Degree of spin polarisation near the Fermi level, maximum atomic spin moment and density of states near the Fermi level of crystals of space group P4/mmm

This entry gives degree of spin polarisation near the Fermi level, maximum atomic spin moment and density of states near the Fermi level for 6 crystals of space group P4/mmm. The values come from vdW-DF2 calculations in SIESTA. Geometries were not relaxed here. They were taken from a relaxation with PBEsol. Unlike the other columns, the mean atomic mass is derived from the formula.

\begin{tabular}{lrrrr}
\hline
crystal & degree of spin polarisation (\%) & max. spin moment of an atom (μB) & mean atomic mass (u) & DOS within 0.2 eV of the Fermi level (states/eV per atom) \\
\hline
FeCo3 & 65 & 2.4 & 58.16 & 1.0 \\
Co2SiGe & 52 & 0.7 & 54.65 & 0.8 \\
FeNi3 & 70 & 2.6 & 57.98 & 1.1 \\
Mn2CoPd & 50 & 3.6 & 68.81 & 0.5 \\
MnFe2NiPt2 & 48 & 3.6 & 102.58 & 0.8 \\
FePd3 & 47 & 3.0 & 93.78 & 0.7 \\
\hline
\end{tabular}

Degree of spin polarisation near the Fermi level ranges from 47 % for FePd3 to 70 % for FeNi3. A higher degree of spin polarisation near the Fermi level mostly goes with a higher density of states near the Fermi level in this table. Compare Mn2CoPd with MnFe2NiPt2. Mn2CoPd has the higher degree of spin polarisation near the Fermi level (50 % against 48 %), but its density of states near the Fermi level is lower (0.5 states/eV per atom against 0.8 states/eV per atom).